# Tungsten-doped crystals: change in volume per atom and substitution energy

The table below holds change in volume per atom and substitution energy for 8 tungsten-doped crystals. All values were calculated with PET-MAD-S 1.6 using UPET.

| crystal | crystal structure | defect | change in volume (%) | substitution energy (eV) |
|---|---|---|---|---|
| MoSi2 | P6_222 | W-doped, cell of 27 atoms | 0.08 | 0.633 |
| MoP | WC type | W-doped, cell of 36 atoms | 0.06 | 0.588 |
| TiTaSi4 | Amm2 | W-doped, cell of 30 atoms | 0.01 | 1.840 |
| Hf5NbC6 | P-3m1 | W-doped, cell of 48 atoms | −0.38 | 1.559 |
| NbB2 | P6/mmm | W-doped, cell of 54 atoms | −0.44 | 2.020 |
| TaNbRu2 | P4/mmm | W-doped, cell of 32 atoms | −0.49 | 1.126 |
| BaZrAg2Sb4 | P4mm | W-doped, cell of 32 atoms | −0.68 | 4.893 |
| Zr3Ta2C5 | R-3m | W-doped, cell of 30 atoms | −1.69 | 2.731 |

Crystals with a higher substitution energy mostly have a smaller change in volume per atom. W-doped TiTaSi4 and W-doped TaNbRu2 go against the trend. Substitution energy: 1.840 eV and 1.126 eV. Change in volume per atom: 0.01 % and −0.49 %, so the change in volume per atom of W-doped TiTaSi4 is larger. W-doped BaZrAg2Sb4 has the highest substitution energy in the table, 4.893 eV. W-doped MoP has the lowest, 0.588 eV.